Crystals of space group Fddd that contain selenium: lattice parameter a and lattice parameter b

The table below lists the lattice parameter a and lattice parameter b of 6 crystals of space group Fddd that contain selenium, all calculated with PBE in VASP.

| crystal | a (Å) | b (Å) |
|---|---|---|
| K2Na2GeSe4 | 7.3876 | 14.52 |
| K2Ag2GeSe4 | 6.7140 | 14.13 |
| K2Au2GeSe4 | 6.5117 | 13.99 |
| K2Li2GeSe4 | 6.6554 | 13.85 |
| Rb2Pd3Se4 | 6.4728 | 11.34 |
| Na2SeO4 | 6.1999 | 10.35 |

The lattice parameter b ranges from 10.35 Å for Na2SeO4 up to 14.52 Å for K2Na2GeSe4. Crystals whose lattice parameter a is larger mostly turn out to have a larger lattice parameter b as well. K2Li2GeSe4 goes against this. Its lattice parameter a is larger than that of K2Au2GeSe4 (6.6554 Å against 6.5117 Å), yet its lattice parameter b is smaller (13.85 Å against 13.99 Å).